The table lists the gap between filled and empty levels and outward shift of the neighbours of 6 point defects in crystals that contain aluminium. We calculate all values with HSE06 in the unnamed plane-wave code.

| crystal | crystal structure | defect | gap between filled and empty levels (eV) | mean outward shift of neighbours (Å) |
|---|---|---|---|---|
| GaAlAs2 | I-42d | Ga-on-Al antisite, cell of 40 atoms | 1.989 | 0.00 |
| Y3Sc2Al3O12 | Ia-3d | Sc-on-Y antisite, cell of 80 atoms | 5.956 | -0.06 |
| BaAl2Se2S2 | Cccm | Se vacancy, cell of 41 atoms | 2.965 | -0.20 |
| AlGa6P4N3 | R3m | Al-on-Ga antisite (site 2 of 6), cell of 42 atoms | 0.000 | 0.00 |
| AlGa3In3Sb7 | R3m | Ga-on-Sb antisite (site 6 of 7), cell of 42 atoms | 0.000 | -0.14 |
| Al4CdP4Se | R3m | P vacancy (site 2 of 4), cell of 39 atoms | 0.000 | -0.14 |

The gap between filled and empty levels does not follow the outward shift of the neighbours in any clear way here. Averaged over the 3 crystals that contain gallium, the outward shift of the neighbours is -0.05 Å. For the remaining crystals, the mean is -0.13 Å.